Here are the density, formation energy and volume per atom I calculated for 20 crystals that contain gallium, using PET-OMAD-S as implemented in UPET. The mean atomic mass is listed only for reference, since it follows from the formula rather than from the calculations.

| crystal | density (g/cm³) | formation energy (eV/atom) | mean atomic mass (u) | volume per atom (Å³) |
|---|---|---|---|---|
| Y2GaN3 (Cm) | 5.3 | −1.19 | 48.3 | 14.989 |
| Y2Al2GaN5 (R3m) | 4.6 | −1.12 | 37.2 | 13.491 |
| GaAlN2 (I-42d) | 4.7 | −1.04 | 31.2 | 10.926 |
| GaTlS2 (I4/mcm) | 6.1 | −0.61 | 84.6 | 22.923 |
| LiGaInPt (F-43m) | 10.2 | −0.54 | 96.6 | 15.763 |
| Ga2Tl2TeSe2S (Fmm2) | 6.9 | −0.48 | 108.2 | 26.035 |
| BaGa4 (I4/mmm) | 6.3 | −0.46 | 83.2 | 21.793 |
| Ga6AsP5 (C222) | 4.4 | −0.38 | 54.0 | 20.507 |
| Ga7InAs3P5 (Cm) | 4.7 | −0.34 | 61.4 | 21.697 |
| AlGaIn2P4 (Pmm2) | 4.1 | −0.33 | 56.3 | 22.716 |
| Al2GaSbAs2 (P3m1) | 4.4 | −0.26 | 65.9 | 24.868 |
| GaAu (Pnma) | 12.8 | −0.25 | 133.3 | 17.330 |
| GaIn7As4P4 (Pmm2) | 5.2 | −0.21 | 81.1 | 26.059 |
| GaIn5As3P3 (Cm) | 5.1 | −0.21 | 80.1 | 25.859 |
| GaIn4Sb3AsP (Cm) | 5.5 | −0.12 | 100.0 | 29.984 |
| AlGa2InSb4 (Cm) | 5.3 | −0.10 | 96.0 | 30.123 |
| GaCu (CsCl type) | 8.3 | 0.00 | 66.6 | 13.407 |
| GaInN2 (P4/nmm) | 7.9 | 0.05 | 53.1 | 11.147 |
| Ga2InBi3 (P3m1) | 7.2 | 0.07 | 146.9 | 33.738 |
| Ga3B3Sb4As2 (Cm) | 5.8 | 0.15 | 73.2 | 20.911 |

The mean atomic mass and the volume per atom broadly go together here, so that a higher mean atomic mass usually comes with a larger volume per atom. An example that does not follow the pattern is LiGaInPt, whose mean atomic mass of 96.6 u exceeds the 65.9 u of Al2GaSbAs2, while the volume per atom of LiGaInPt (15.763 Å³) is smaller than that of Al2GaSbAs2 (24.868 Å³). GaAu is likewise out of line when set next to GaIn5As3P3. It has the higher mean atomic mass of the two (133.3 u, against 80.1 u for GaIn5As3P3), while its volume per atom of 17.330 Å³ is smaller than the 25.859 Å³ found for GaIn5As3P3. Ga2InBi3 comes out with the largest volume per atom in the table (33.738 Å³), and GaAlN2 with the smallest volume per atom (10.926 Å³).